**Calculated density of states near the Fermi level and defect formation energy of point defects in crystals that contain silicon**

The table that follows reports the density of states near the Fermi level and defect formation energy of 9 point defects in crystals that contain silicon, each calculated with LDA in GPAW 26.7.0.

```
crystal     crystal structure                                                      defect  DOS within 0.4 eV of the Fermi level (states/eV per atom)  defect formation energy (eV)
NbSiC2                 P6_3mc  Si-on-C antisite (next to 1 Nb and 3 Si), cell of 32 atoms                                                      0.371                           1.6
Ti2NiRuSi2               R-3m                         Ru-on-Si antisite, cell of 24 atoms                                                      0.567                           1.2
SiSn                     P3m1          Si-on-Sn antisite (next to 4 Sn), cell of 24 atoms                                                      0.144                           0.3
NiSi2                fluorite                                Ni vacancy, cell of 23 atoms                                                      0.283                           1.1
ZrPtSi2                  Pmma                                Pt vacancy, cell of 31 atoms                                                      0.509                           2.1
VPt2Si3                Pmc2_1                          Pt-on-V antisite, cell of 24 atoms                                                      0.299                           0.8
CoSi2                fluorite                                Si vacancy, cell of 23 atoms                                                      0.432                           2.9
MnCo2Si               Heusler                                Si vacancy, cell of 31 atoms                                                      0.521                           3.5
CoNiSi4                  R-3m          Co-on-Si antisite (10-fold site), cell of 24 atoms                                                      0.366                           1.3
```

- Of all the entries, the Si vacancy in MnCo2Si reaches the highest defect formation energy, 3.5 eV, whereas the Si-on-Sn antisite in SiSn shows the lowest, 0.3 eV.
- The density of states near the Fermi level and the defect formation energy largely move together, so a higher density of states near the Fermi level mostly comes with a higher defect formation energy.
- Compare the Ru-on-Si antisite in Ti2NiRuSi2 with the Si vacancy in CoSi2. The density of states near the Fermi level is higher for the Ru-on-Si antisite in Ti2NiRuSi2 (0.567 states/eV per atom against 0.432 states/eV per atom), but the defect formation energy of the Ru-on-Si antisite in Ti2NiRuSi2 is lower (1.2 eV against 2.9 eV).

The defect energies are for neutral defects, where atoms are exchanged with the pure elements.